Covered here: 11 films with (010) faces, each with its band gap, ionisation energy and electron affinity as calculated by RPBE in SIESTA. Prior to these calculations, PBE was used to relax the structures.

```
crystal          crystal structure    film  band gap (eV)  ionisation energy (eV)  electron affinity (eV)
Sc2TiSiO7(010)                  Cm  13.2 Å            3.7                    5.97                     2.3
ZrO2(010)                   P2_1/c   5.2 Å            2.4                    3.48                     1.0
Na3ScCl6(010)               P2_1/c   3.6 Å            2.1                    6.29                     4.1
NbVO5(010)                      Cm   5.6 Å            2.1                    6.94                     4.8
Ge2N2O(010)                 Cmc2_1  11.7 Å            1.7                    6.41                     4.7
GaCuTeSe(010)                   Cc   8.3 Å            1.2                    4.79                     3.6
GeSnN2(010)                   Ima2   7.8 Å            1.2                    4.41                     3.3
SiGeN2O(010)                    Cm   4.5 Å            0.7                    6.06                     5.4
Ba3Cd2As4(010)                C2/m   4.7 Å            0.6                    2.28                     1.6
ScAl3Ga2N6(010)               C2/m  13.4 Å            0.5                    4.70                     4.2
YSc2N3(010)                   C2/m  14.8 Å            0.2                    2.24                     2.1
```

In general, a larger electron affinity goes with a higher ionisation energy in this table. SiGeN2O(010) and Ge2N2O(010) run against this tendency: SiGeN2O(010) has the larger electron affinity of the two (5.4 eV against 4.7 eV), yet its ionisation energy is lower (6.06 eV against 6.41 eV).

The comparison of ScAl3Ga2N6(010) with Sc2TiSiO7(010) runs against the tendency too: electron affinity is 4.2 eV for ScAl3Ga2N6(010) and 2.3 eV for Sc2TiSiO7(010), so ScAl3Ga2N6(010) has the larger electron affinity, but ionisation energy is 4.70 eV for ScAl3Ga2N6(010) and 5.97 eV for Sc2TiSiO7(010), which makes it lower for ScAl3Ga2N6(010). Values of electron affinity range from 1.0 eV for ZrO2(010) up to 5.4 eV for SiGeN2O(010).